This table contains 14 tin-doped crystals. Their change in volume per atom and maximum gap near the Fermi level were not taken from experiment but calculated with PBEsol in the unnamed plane-wave code.

| crystal | crystal structure | defect | change in volume (%) | max. gap near the Fermi level (eV) |
|---|---|---|---|---|
| ZnGeN2 | Pna2_1 | Sn-doped, cell of 32 atoms | 2.195 | 1.53 |
| YAlGaInO6 | R3 | Sn-doped, cell of 40 atoms | 0.335 | 2.02 |
| GaAlSb2 | I-42d | Sn-doped, cell of 32 atoms | 0.045 | 0.58 |
| SiO2 | P3_221 | Sn-doped, cell of 27 atoms | 3.937 | 4.09 |
| CdTe | wurtzite | Sn-doped, cell of 36 atoms | 1.597 | 0.36 |
| ScTaPb2O6 | Pmm2 | Sn-doped, cell of 40 atoms | 0.015 | 2.28 |
| SiS2 | I-42d | Sn-doped, cell of 48 atoms | 1.727 | 2.62 |
| LuGaO3 | P6_3cm | Sn-doped, cell of 30 atoms | 0.469 | 2.10 |
| LaAlO3 | Imma | Sn-doped, cell of 40 atoms | 3.188 | 3.73 |
| Mg2TaN3 | C2/m | Sn-doped, cell of 36 atoms | 1.065 | 1.45 |
| BeAg2SiS4 | I-4 | Sn-doped, cell of 40 atoms | 2.064 | 1.67 |
| Sc2Ge2Te4Se | Cm | Sn-doped, cell of 36 atoms | 1.255 | 0.53 |
| AlGaCu2O4 | C2/m | Sn-doped, +2.4% biaxial strain in the (10-10) plane, cell of 32 atoms | 3.240 | 0.70 |
| HfTi3O8 | Immm | Sn-doped, cell of 36 atoms | 1.471 | 2.08 |

Of all entries, Sn-doped SiO2 has the largest change in volume per atom, at 3.937 %, and Sn-doped ScTaPb2O6 the smallest, at 0.015 %. From these values, no systematic dependence of the change in volume per atom on the maximum gap near the Fermi level can be identified.